Lattice parameter a, density of states near the Fermi level and elastic constant C12 of crystals of the Cu3Au type from calculation

In the following table you will find 14 crystals of the Cu3Au type together with their lattice parameter a, density of states near the Fermi level and elastic constant C12. All of these numbers were calculated with LDA in VASP.

```
crystal   a (Å)  DOS within 0.2 eV of the Fermi level (states/eV per atom)  C12 (GPa)
Ag3Hg    4.0835                                                        0.3     116.88
Ag3Au    4.0134                                                        0.3     138.25
InAg3    4.0903                                                        0.3     111.38
Al3Rh    3.8186                                                        0.3     119.13
Al3Cu    3.8624                                                        0.4      64.89
YIn3     4.5148                                                        0.4      48.67
VZn3     3.7216                                                        0.5     113.80
Ni3Si    3.4335                                                        0.5     198.29
YPb3     4.7593                                                        0.5      58.00
HfZn3    3.9304                                                        0.6     109.25
LaGe3    4.3543                                                        0.6      58.22
TiZn3    3.8108                                                        0.7     109.70
LiFe3    3.4340                                                        0.8     162.65
Fe3Ag    3.6332                                                        1.2     125.91
```

Crystals with a higher elastic constant C12 mostly have a smaller lattice parameter a. The tendency does not hold for Ag3Au and VZn3. The elastic constant C12 of Ag3Au is 138.25 GPa and that of VZn3 is 113.80 GPa, but the lattice parameter a of Ag3Au, 4.0134 Å, is larger than the 3.7216 Å of VZn3. The highest elastic constant C12 in the table belongs to Ni3Si, at 198.29 GPa, and the lowest to YIn3, at 48.67 GPa.